**Computed density and volume per atom of crystals of space group R-3m**

We calculated the density and volume per atom of 9 crystals of space group R-3m with PBEsol+D3. The calculations were run in SIESTA 5.4.2, and the results are collected in the table below. Unlike the other columns, the mean atomic mass was not calculated but simply taken from the formula.

| crystal | mean atomic mass (u) | density (g/cm³) | volume per atom (Å³) |
|---|---|---|---|
| LaAuO2 | 92.0 | 8.092 | 18.9 |
| Sb2Se3 | 96.1 | 6.130 | 26.0 |
| CdCl2 | 61.1 | 4.287 | 23.7 |
| AlAgSe2 | 73.2 | 5.381 | 22.6 |
| LiInS2 | 46.5 | 4.261 | 18.1 |
| LiInO2 | 38.4 | 5.905 | 10.8 |
| AlCuO2 | 30.6 | 5.194 | 9.8 |
| P2Te2Se | 79.2 | 5.588 | 23.5 |
| LiInSe2 | 69.9 | 5.592 | 20.8 |

Of the crystals listed, Sb2Se3 has the largest volume per atom, at 26.0 Å³, and AlCuO2 has the smallest volume per atom, at 9.8 Å³. As a rule, crystals with a higher mean atomic mass also have a larger volume per atom, though the tendency is not strict. Compare LaAuO2 with CdCl2: the mean atomic mass of LaAuO2 is higher (92.0 u against 61.1 u), while its volume per atom is smaller (18.9 Å³ against 23.7 Å³). This runs against the tendency.